The values below were calculated, not measured. They cover volume per atom, minimum direct gap, maximum zone-centre phonon frequency without LO shift and effective electron mass for 12 crystals of space group P3m1 and were obtained with r2SCAN in VASP.

```
crystal	volume per atom (Å³)	minimum direct gap (eV)	max. phonon at Γ, no LO shift (cm⁻¹)	electron mass (mₑ)
AlInSbP	27.495	0.4	408.89	0.102
InB2PN2	11.118	0.6	978.05	0.227
Al3P2N	16.845	0.6	691.88	0.213
Cd4Te3Se	33.640	0.8	182.83	0.097
Al3Sb2As	27.265	0.8	360.71	0.135
AlInAs2	25.545	1.1	350.51	0.082
AlGa2As3	22.814	1.2	370.83	0.076
SrGaSiH	18.749	1.5	1172.98	0.277
CaGaSiH	17.051	1.6	1222.89	0.264
MgBeCd2Te4	31.724	1.7	454.10	0.149
Al3As2P	22.048	2.7	435.20	0.324
Ga3AlN4	11.177	2.8	780.57	0.216
```

A tendency showed between maximum zone-centre phonon frequency without LO shift and effective electron mass: the two mostly rose together. The comparison of InB2PN2 with Al3As2P ran the other way. With 978.05 cm⁻¹ against 435.20 cm⁻¹, InB2PN2 had the higher maximum zone-centre phonon frequency without LO shift, yet its effective electron mass of 0.227 mₑ was smaller than the 0.324 mₑ of Al3As2P. It remains open from these calculations whether all the crystals can be made. Several are only hypothetical.